**Crystals that contain niobium: density of states near the Fermi level and Fermi velocity**

In this section we compare 8 crystals that contain niobium. With AM05 in Quantum ESPRESSO 7.5, we calculate their density of states near the Fermi level and Fermi velocity, which the table lists. We first relax all structures with r2SCAN and then carry out the calculations on them. The formula of each crystal fixes its mean atomic mass, so this column is not a result of the calculations.

| crystal | mean atomic mass (u) | DOS within 0.2 eV of the Fermi level (states/eV per atom) | mean Fermi velocity (×10⁵ m/s) |
|---|---|---|---|
| NbSi2 (I4/mmm) | 49.7 | 0.31 | 6.813 |
| NbN (NiAs type) | 53.5 | 0.32 | 4.124 |
| NbPd3 (I4/mmm) | 103.0 | 0.47 | 4.538 |
| NbSi (Cmmm) | 60.5 | 0.51 | 7.357 |
| NbSiC2 (P-4m2) | 36.3 | 0.65 | 3.407 |
| ZrNbSiC (R3m) | 56.1 | 0.73 | 3.166 |
| HfNbSiC (R3m) | 77.9 | 0.73 | 3.290 |
| NbRh (Pmma) | 97.9 | 1.02 | 3.989 |

Most crystals follow one pattern here: the higher the Fermi velocity, the lower the density of states near the Fermi level. The trend breaks for NbSi and NbN. Although the Fermi velocity of NbSi is higher (7.357 ×10⁵ m/s, compared with 4.124 ×10⁵ m/s for NbN), the density of states near the Fermi level of NbSi is higher (0.51 states/eV per atom, compared with 0.32 states/eV per atom).

If we split the table, the 3 crystals that contain carbon reach a mean Fermi velocity of 3.288 ×10⁵ m/s, and the rest reach 5.364 ×10⁵ m/s. At 7.357 ×10⁵ m/s, the Fermi velocity of NbSi is the highest Fermi velocity in the table. The lowest Fermi velocity belongs to ZrNbSiC, with 3.166 ×10⁵ m/s.